### Crystals that contain zinc compared by shear modulus, density and transverse speed of sound

Using UPET 0.3.1 at the PET-OMat-S level, we have calculated the shear modulus, density and transverse speed of sound of 17 crystals that contain zinc, and the table below sets them side by side.

| crystal | shear modulus (GPa) | density (g/cm³) | transverse speed of sound (km/s) |
|---|---|---|---|
| Zn2SiGeN4 (Pc) | 104.5 | 5.4 | 4.419 |
| MgZn3Si2Ge2N8 (P1) | 101.7 | 4.9 | 4.537 |
| ZnNi3Pt2 (C2/m) | 68.5 | 13.5 | 2.252 |
| Zn2Ni3Pt (C2/m) | 57.8 | 11.1 | 2.282 |
| ZnO (rock salt) | 56.7 | 6.6 | 2.933 |
| ZnNiSi2O6 (C2/c) | 55.8 | 4.1 | 3.699 |
| ZnCo (NiAs type) | 48.4 | 8.4 | 2.397 |
| Zn2PbN2 (P2/m) | 41.8 | 7.9 | 2.306 |
| ZnGeAs2 (I-42d) | 37.8 | 5.1 | 2.728 |
| ZnBeTeS (Cm) | 36.4 | 4.6 | 2.816 |
| ZnSiSbAs (I2_12_12_1) | 34.7 | 4.8 | 2.693 |
| Zn2SeS (P3m1) | 29.4 | 4.6 | 2.534 |
| La2Zn6Sn3 (P-62m) | 28.9 | 6.9 | 2.046 |
| MgZnCd2Te2S2 (P1) | 17.8 | 4.6 | 1.964 |
| ZnIn2Te3Se (Cm) | 14.6 | 5.3 | 1.657 |
| ZnHg2Te3 (C2) | 10.2 | 7.4 | 1.173 |
| Cs2ZnPbBr6 (P4/mmm) | 8.1 | 4.5 | 1.343 |

The transverse speed of sound ranges from 1.173 km/s for ZnHg2Te3 up to 4.537 km/s for MgZn3Si2Ge2N8. We can see a general tendency here: where the transverse speed of sound is higher, the shear modulus is mostly higher as well. The tendency does not hold for ZnBeTeS and ZnNi3Pt2. With a higher transverse speed of sound (2.816 km/s against 2.252 km/s), ZnBeTeS still has a lower shear modulus (36.4 GPa against 68.5 GPa). For the 4 crystals that contain silicon, the mean transverse speed of sound is 3.837 km/s, and for all the others it is 2.187 km/s.